## Calculated formation energy, mean nearest-neighbour distance and density for crystals of space group P4/nmm

The table below gives the formation energy, mean nearest-neighbour distance and density of 8 crystals of space group P4/nmm, as calculated with PET-OMat-S in UPET.

| crystal | formation energy (eV/atom) | mean nearest-neighbour distance (Å) | density (g/cm³) |
|---|---|---|---|
| ScAuC2 | 0.25 | 1.83 | 8.226 |
| NbGeSb | −0.33 | 2.78 | 8.149 |
| TiPdGe | −0.45 | 2.58 | 7.808 |
| MnCuAs | −0.02 | 2.48 | 7.426 |
| TiCo | −0.17 | 2.49 | 6.611 |
| SrGa2CdPd | −0.54 | 2.77 | 6.588 |
| NaSnSb | −0.13 | 3.10 | 4.248 |
| NaMgGe | −0.14 | 2.93 | 2.760 |

Where the mean nearest-neighbour distance is larger, the density is mostly lower. An exception is seen with NbGeSb and TiCo: NbGeSb has the larger mean nearest-neighbour distance (2.78 Å against 2.49 Å), yet its density (8.149 g/cm³) is higher than that of TiCo (6.611 g/cm³). The highest density in the table is found for ScAuC2 (8.226 g/cm³), and the lowest for NaMgGe (2.760 g/cm³).